Below are mean nearest-neighbour distance, Fermi velocity and density of states near the Fermi level of 15 crystals of space group P4/mmm. All values were calculated with PBEsol in VASP 6.6.1.

```
crystal,mean nearest-neighbour distance (Å),mean Fermi velocity (×10⁵ m/s),DOS within 0.2 eV of the Fermi level (states/eV per atom)
ZnCo2Ni,2.4528,2.4,1.271
ScTa,2.8519,3.5,1.183
Zr2NiAg,2.7872,4.0,1.067
VPd,2.6510,3.9,0.926
BeNiPt2,2.5252,3.6,0.876
MnGa2Fe,2.5812,2.7,0.857
Nb2FeRu,2.6559,3.3,0.834
Ti2AlGa,2.7706,3.5,0.793
Ti2RhRu,2.6451,3.9,0.769
Nb2SiN,2.3854,5.5,0.605
In2CuRh,2.7685,5.7,0.464
Ga2NiPt,2.5530,6.4,0.456
MnGa2Co,2.4875,4.3,0.445
NbRhIr2,2.7341,6.1,0.418
AgSn,3.0688,11.7,0.371
```

On the whole, Fermi velocity runs against density of states near the Fermi level: the higher the density of states near the Fermi level, the lower the Fermi velocity, with exceptions. Compare Zr2NiAg and Ti2AlGa. Zr2NiAg has a higher density of states near the Fermi level (1.067 states/eV per atom vs 0.793 states/eV per atom), but its Fermi velocity is higher: 4.0 ×10⁵ m/s vs 3.5 ×10⁵ m/s. VPd is another exception: its density of states near the Fermi level is higher than that of Nb2FeRu (0.926 states/eV per atom against 0.834 states/eV per atom), yet its Fermi velocity is higher (3.9 ×10⁵ m/s against 3.3 ×10⁵ m/s). Fermi velocity spans from 2.4 ×10⁵ m/s for ZnCo2Ni to 11.7 ×10⁵ m/s for AgSn.